# Table of formation energy, elastic constant C13, Young's modulus and Debye temperature for crystals that contain niobium

Each of the 10 crystals that contain niobium in the table was calculated with PET-OMat-S in UPET 0.3.1, and the rows give the resulting formation energy, elastic constant C13, Young's modulus and Debye temperature.

```
crystal   structure  formation energy (eV/atom)  C13 (GPa)  Young's modulus (GPa)  elastic Debye temperature (K)
TiTaNbC3       I4mm                     -0.7196      130.1                 441.24                          660.2
NbAl10Mo        R-3                     -0.2329       78.0                 193.31                          587.4
Hf4NbC5      I4/mmm                     -0.9188      104.5                 424.95                          552.3
Ta3Nb5P8       P3m1                     -0.9647      130.6                 296.39                          502.6
NbAl2Co      P4/mmm                     -0.3081      118.9                 188.98                          479.7
Ta2Nb3C5      P-6m2                     -0.1782      157.4                 263.51                          463.2
NbGa2Ni9     P4/mmm                     -0.3067      151.8                 232.39                          462.4
TaNbRh6      P4/mmm                     -0.5572      179.8                 357.65                          454.3
TaNbN        P4/nmm                     -0.7165      201.9                 220.54                          369.2
NbRu         P4/mmm                     -0.1571      192.6                 136.67                          294.9
```

As a rule, where the Young's modulus is higher, the formation energy is lower. The tendency does not hold for Ta2Nb3C5 compared with NbAl2Co. With 263.51 GPa its Young's modulus is higher than the 188.98 GPa of NbAl2Co, while its formation energy of -0.1782 eV/atom is higher than -0.3081 eV/atom. The formation energy spans from -0.9647 eV/atom for Ta3Nb5P8 to -0.1571 eV/atom for NbRu.